# Results for crystals that contain rubidium: maximum atomic spin moment and band gap on the k-point mesh

For 7 crystals that contain rubidium, we calculated maximum atomic spin moment and band gap on the k-point mesh with PBE+U as implemented in VASP, and the results are collected below. Zero stands for any gap under 0.1 eV.

```
crystal	structure	max. spin moment of an atom (μB)	gap on the k-point mesh (eV)
RbCrTlF6	Imma	2.9	0.00
RbNiPbO4	Pnma	2.0	0.64
RbNiPO4	Pna2_1	1.8	3.73
RbMnMo2O8	C2/m	3.8	1.50
RbCoPdF5	Imma	2.8	0.38
Rb3V2O2F7	C2/c	1.1	2.89
Rb2V3AgF12	C2/m	1.9	2.02
```

On the whole, a crystal with a larger band gap on the k-point mesh usually has a smaller maximum atomic spin moment. Look at RbMnMo2O8 and RbCoPdF5 to see that the rule is not strict: RbMnMo2O8 has a larger band gap on the k-point mesh (1.50 eV against 0.38 eV), but a larger maximum atomic spin moment (3.8 μB against 2.8 μB). The maximum atomic spin moment runs from 1.1 μB for Rb3V2O2F7 up to 3.8 μB for RbMnMo2O8.